Table entries give the maximum atomic spin moment and gap between filled and empty levels for 15 point defects in crystals that contain oxygen. These values come from HSE06 calculations carried out in VASP. The geometries used here come from an earlier relaxation with PBEsol.

```
crystal,crystal structure,defect,max. spin moment of an atom (μB),gap between filled and empty levels (eV)
BaSnO3,cubic perovskite,25% Fe,3.8,0.0
MgZnO2,P4/mmm,"Zn vacancy, cell of 31 atoms",0.2,0.0
GeO2,P4_12_12,25% Ga,0.2,0.0
BaO2,I4/mmm,25% F,0.7,2.5
Zr2HfTiO8,P-42m,"La-doped, cell of 24 atoms",0.3,0.2
NiO,R-3m,"Mn-doped, cell of 28 atoms",4.5,3.3
ZrTi2Pb3O9,P4mm,"Pb vacancy (site 3 of 3), cell of 29 atoms",0.0,0.0
GeSnO4,Cmmm,"V-doped, cell of 24 atoms",1.0,3.1
K2SnO3,Pnma,"Sn vacancy, cell of 23 atoms",0.5,1.1
MgGeO3,C2/m,16.7% In,0.7,1.0
LaAlO3,R-3c,"V-doped, cell of 40 atoms",1.9,4.2
HfO2,P4_2/nmc,"La-doped, cell of 24 atoms",0.1,0.0
Li2BeSiO4,C222_1,12.5% F,0.3,2.2
TiO2,P4_2/mnm,"P-doped, cell of 24 atoms",0.4,1.6
Si3SnO8,C2,"In-doped, cell of 24 atoms",0.3,0.2
```

The maximum atomic spin moment ranges from 0.0 μB for the Pb vacancy in ZrTi2Pb3O9 to 4.5 μB for Mn-doped NiO. Crystals with a larger gap between filled and empty levels tend to have a larger maximum atomic spin moment as well. Li2BeSiO4 with 12.5% F and BaSnO3 with 25% Fe run against this tendency. Li2BeSiO4 with 12.5% F has the larger gap between filled and empty levels (2.2 eV against 0.0 eV), yet its maximum atomic spin moment is smaller (0.3 μB against 3.8 μB).